Memo on minimum direct gap and effective electron mass of crystals that contain potassium

Below are the minimum direct gap and effective electron mass for 13 crystals that contain potassium. All values come from PBEsol calculations that I ran in Quantum ESPRESSO.

<table>
<tr><th>crystal</th><th>structure</th><th>minimum direct gap (eV)</th><th>electron mass (mₑ)</th></tr>
<tr><td>KCaF3</td><td>cubic perovskite</td><td>6.41</td><td>0.6</td></tr>
<tr><td>KAgTe</td><td>P4/nmm</td><td>0.73</td><td>0.1</td></tr>
<tr><td>K3NaCr2O8</td><td>P-3m1</td><td>3.00</td><td>4.8</td></tr>
<tr><td>K3Ca2SbO6</td><td>Fddd</td><td>2.94</td><td>0.4</td></tr>
<tr><td>KMgAs</td><td>P4/nmm</td><td>1.25</td><td>0.1</td></tr>
<tr><td>KCl</td><td>rock salt</td><td>5.11</td><td>0.4</td></tr>
<tr><td>KBaGeO3F</td><td>P-6m2</td><td>2.88</td><td>0.5</td></tr>
<tr><td>KAlC2O6</td><td>R-3</td><td>5.12</td><td>1.3</td></tr>
<tr><td>K2Al2Sb2O7</td><td>P-3m1</td><td>3.56</td><td>0.7</td></tr>
<tr><td>KLiSnN2</td><td>P-4m2</td><td>0.74</td><td>0.2</td></tr>
<tr><td>K3BrO</td><td>Pm-3m</td><td>0.93</td><td>0.3</td></tr>
<tr><td>KBr</td><td>rock salt</td><td>4.36</td><td>0.4</td></tr>
<tr><td>K2Te</td><td>antifluorite</td><td>2.25</td><td>0.3</td></tr>
</table>

KCaF3 has the largest minimum direct gap in the table, at 6.41 eV, and KAgTe the smallest minimum direct gap, at 0.73 eV. The data show a positive link between effective electron mass and minimum direct gap, although some crystals may not follow it. I find that K3NaCr2O8 and KCaF3 break the tendency. K3NaCr2O8 has the larger effective electron mass (4.8 mₑ to 0.6 mₑ), while its minimum direct gap, 3.00 eV, is smaller than that of KCaF3, 6.41 eV. The same happens with KBaGeO3F and KCl. Although KBaGeO3F has the larger effective electron mass (0.5 mₑ versus 0.4 mₑ), its minimum direct gap is smaller: 2.88 eV against 5.11 eV for KCl.

Some of these crystals exist only on paper, and calculations like these do not show which of them can be made.